**Lattice parameter a, density of states near the Fermi level and density of crystals of space group Pmmm that contain tungsten**

For 13 crystals of space group Pmmm that contain tungsten, this entry gives lattice parameter a, density of states near the Fermi level and density as obtained from PBEsol calculations in SIESTA 5.4.2. The mean atomic mass is not a calculated result. It follows from the chemical formula.

```
crystal      a (Å)  mean atomic mass (u)  DOS within 0.2 eV of the Fermi level (states/eV per atom)  density (g/cm³)
AgPtW3Mo3   3.9544                   143                                                      0.667             15.4
Al3Co2CuW2  3.6140                    79                                                      0.756             10.0
CoNiPtW     3.5267                   124                                                      1.310             16.3
ZrWSi2      3.4920                    83                                                      0.553              8.7
Ta3AgPtW3   3.4282                   175                                                      0.827             17.7
Nb3AgPtW3   3.4014                   142                                                      0.976             14.3
TaNbW2      3.2051                   160                                                      0.710             16.1
TaW2Mo      3.1783                   161                                                      0.405             16.7
TiTaW2      3.1635                   149                                                      1.214             15.4
TaVW2       3.1413                   150                                                      0.878             16.1
TaRu2W      2.8939                   142                                                      1.064             15.6
TiAl2W      2.7249                    71                                                      0.519              7.7
CoNiW2      2.6397                   121                                                      0.672             15.7
```

The lattice parameter a ranges from 2.6397 Å for CoNiW2 to 3.9544 Å for AgPtW3Mo3. The lattice parameter a gives little guide to the density of states near the Fermi level here. Close in lattice parameter a at 3.5267 Å and 3.4920 Å, CoNiPtW and ZrWSi2 stand well apart in density of states near the Fermi level, at 1.310 states/eV per atom and 0.553 states/eV per atom.